Calculated lattice parameter c, maximum zone-centre phonon frequency without LO shift, volume per atom and density for crystals of space group Cmc2_1 that contain sulfur

What follows are calculated lattice parameter c, maximum zone-centre phonon frequency without LO shift, volume per atom and density for 6 crystals of space group Cmc2_1 that contain sulfur. I did the calculations in UPET 0.3.1 at the PET-MAD-S 1.6 level.

| crystal | c (Å) | max. phonon at Γ, no LO shift (cm⁻¹) | volume per atom (Å³) | density (g/cm³) |
|---|---|---|---|---|
| PdPt2S3 | 5.8596 | 445 | 17.728 | 9.3 |
| Ag2SnSeS2 | 6.8260 | 347 | 25.610 | 5.2 |
| Li2S3 | 7.2894 | 481 | 18.947 | 1.9 |
| K2S3 | 7.4398 | 462 | 27.240 | 2.1 |
| Rb2S3 | 7.7397 | 460 | 30.569 | 2.9 |
| Cs2S3 | 8.1059 | 452 | 34.798 | 3.5 |

I get the highest maximum zone-centre phonon frequency without LO shift for Li2S3 (481 cm⁻¹) and the lowest maximum zone-centre phonon frequency without LO shift for Ag2SnSeS2 (347 cm⁻¹). As far as I can see, maximum zone-centre phonon frequency without LO shift tends to drop as density rises in this set. An exception I noticed is PdPt2S3: its density of 9.3 g/cm³ is above the 5.2 g/cm³ of Ag2SnSeS2, but its maximum zone-centre phonon frequency without LO shift, 445 cm⁻¹, is higher than the 347 cm⁻¹ I get for Ag2SnSeS2. Going down the group, the maximum zone-centre phonon frequency without LO shift falls at every step: K2S3 462 cm⁻¹, Rb2S3 460 cm⁻¹, Cs2S3 452 cm⁻¹.